## Films that contain indium, electron affinity, band gap and surface energy

Below are electron affinity, band gap and surface energy for 15 films that contain indium. The values were computed with r2SCAN, using the unnamed plane-wave code.

```
crystal             crystal structure    film  electron affinity (eV)  band gap (eV)  surface energy (J/m²)
Y2ScInN4(100)                   I-4m2   9.6 Å                     2.1            1.6                  1.033
ScAlIn2N4(010)                     Cm   3.4 Å                     2.8            2.0                  1.387
In3AsP2(11-20)                   P3m1   4.2 Å                     3.5            2.0                  0.537
YAlInN3(11-20)                   P3m1   6.5 Å                     3.7            0.3                  1.607
GaInAsP(010)                       Cm   8.2 Å                     3.7            1.8                  0.553
AlInP2(11-20)                    P3m1  18.0 Å                     3.8            1.6                  0.720
AlGaInAs3(10-10)               P6_3mc  10.6 Å                     3.9            1.2                  0.572
Al2GaIn2P5(11-20)                 R3m   8.0 Å                     4.0            1.7                  0.805
InCuO2(11-20)                    R-3m   6.7 Å                     4.1            0.5                  1.049
InGaZnO4(11-20)                   R3m   6.6 Å                     4.4            2.1                  1.213
GaIn4Sb3As2(010)                   Cm   6.7 Å                     4.4            0.5                  0.488
AlGa2In2Sb5(11-20)                R3m   6.8 Å                     4.5            0.4                  0.515
InAgSe2(110)                    I-42d  10.7 Å                     4.6            1.3                  0.348
InN(10-10)                   wurtzite  15.5 Å                     4.9            0.3                  1.446
In2Ge2O7(110)                    C2/m  10.5 Å                     5.4            2.4                  0.972
```

Surface energy ranges from 0.348 J/m² for InAgSe2(110) to 1.607 J/m² for YAlInN3(11-20). In this table, surface energy does not follow electron affinity in any clear way.